Calculated Debye temperature and Young's modulus for crystals of space group C222

The values of Debye temperature and Young's modulus below were calculated, not measured. They cover 8 crystals of space group C222 and were obtained with SevenNet-l3i5 in SevenNet.

| crystal | elastic Debye temperature (K) | Young's modulus (GPa) |
|---|---|---|
| NiCuSn8 | 123.17 | 23.3 |
| NiAuSn8 | 117.46 | 23.5 |
| NiPdSn8 | 128.71 | 26.4 |
| Al3SbAs2 | 298.16 | 69.1 |
| ZrHfNb2O8 | 301.92 | 75.9 |
| Zr3HfO8 | 368.28 | 109.4 |
| YCo2Ni2B | 389.64 | 146.6 |
| W2MoSi6 | 417.73 | 204.2 |

The Debye temperature and the Young's modulus tend to rise together. One exception involves NiCuSn8 and NiAuSn8. Of the two, NiCuSn8 has the higher Debye temperature, 123.17 K to 117.46 K. Its Young's modulus, at 23.3 GPa, is lower than the 23.5 GPa of NiAuSn8. The highest Young's modulus belongs to W2MoSi6. The lowest belongs to NiCuSn8. The 3 crystals that contain tin have a mean Young's modulus of 24.4 GPa. The others average 121.0 GPa.